# Calculated maximum atomic spin moment and maximum gap near the Fermi level of point defects in crystals that contain titanium

Using GPAW, RPBE calculations were carried out for 7 point defects in crystals that contain titanium. The table holds their calculated maximum atomic spin moment and maximum gap near the Fermi level. The calculations used structures relaxed beforehand with PBE.

| crystal | crystal structure | defect | max. spin moment of an atom (μB) | max. gap near the Fermi level (eV) |
|---|---|---|---|---|
| Hf2TiVO8 | P2/m | V-on-Hf antisite, cell of 24 atoms | 1.03 | 1.0 |
| TiCl3 | – | 25% Sn, sheet | 0.71 | 1.1 |
| TiMoBi2O8 | C2 | Ti-on-Bi antisite (site 2 of 2), cell of 24 atoms | 0.54 | 1.7 |
| TiSi2O6 | C2 | 16.7% P | 0.30 | 0.9 |
| Li4TiO4 | Cmcm | Sb-doped, cell of 36 atoms | 0.15 | 2.1 |
| TiGeO4 | Pnc2 | Al-doped, cell of 24 atoms | 0.13 | 2.4 |
| SrTiO3 | cubic perovskite | Sr vacancy, cell of 39 atoms | 0.00 | 2.0 |

- Of all entries, the V-on-Hf antisite in Hf2TiVO8 gave the largest maximum atomic spin moment (1.03 μB) and the Sr vacancy in SrTiO3 the smallest (0.00 μB).
- In general, the maximum atomic spin moment was smaller where the maximum gap near the Fermi level was larger.
- TiCl3 with 25% Sn and TiSi2O6 with 16.7% P went against this tendency. TiCl3 with 25% Sn had the larger maximum gap near the Fermi level (1.1 eV against 0.9 eV), yet its maximum atomic spin moment (0.71 μB) was larger than that of TiSi2O6 with 16.7% P (0.30 μB).